Volume per atom and minimum direct gap of crystals that contain tungsten: calculated values

The following table presents the volume per atom and minimum direct gap of 11 crystals that contain tungsten, as calculated with revTPSS using VASP 6.6.1. Unlike the other quantities, the mean atomic mass is determined by the formula alone and was not calculated.

| crystal | volume per atom (Å³) | minimum direct gap (eV) | mean atomic mass (u) |
|---|---|---|---|
| Al3Ga3WO12 (R3) | 9.64 | 3.1 | 35.05 |
| Sr2CdWO6 (Fm-3m) | 14.15 | 3.0 | 56.75 |
| Ga3In3WO12 (R3) | 11.50 | 2.3 | 48.92 |
| WSnO5 (I4mm) | 19.09 | 2.3 | 54.65 |
| HfWO5 (I4mm) | 19.47 | 1.6 | 63.19 |
| WO3 (ReO3 type) | 14.02 | 1.5 | 57.96 |
| WO3 (P2_1/c) | 13.96 | 1.5 | 57.96 |
| WSO6 (P4mm) | 12.39 | 1.4 | 38.99 |
| WO3 (P4/ncc) | 13.86 | 1.0 | 57.96 |
| WSe3 (P4/ncc) | 30.13 | 0.6 | 105.19 |
| WMoO6 (P4mm) | 14.35 | 0.2 | 46.97 |

The volume per atom and the mean atomic mass vary largely in the same direction: a larger volume per atom usually coincides with a higher mean atomic mass. A counterexample is provided by WMoO6 and WO3 (P4/ncc). With a volume per atom of 14.35 Å³, WMoO6 exceeds the 13.86 Å³ of WO3 (P4/ncc) in this respect, yet its mean atomic mass is lower: 46.97 u, as opposed to 57.96 u for WO3 (P4/ncc). A further exception is found for WSnO5 and WO3 (ReO3 type): WSnO5 has the larger volume per atom of the two (19.09 Å³ against 14.02 Å³), yet its mean atomic mass of 54.65 u is lower than that of WO3 (ReO3 type) (57.96 u). The volume per atom ranges from 9.64 Å³ for Al3Ga3WO12 to 30.13 Å³ for WSe3.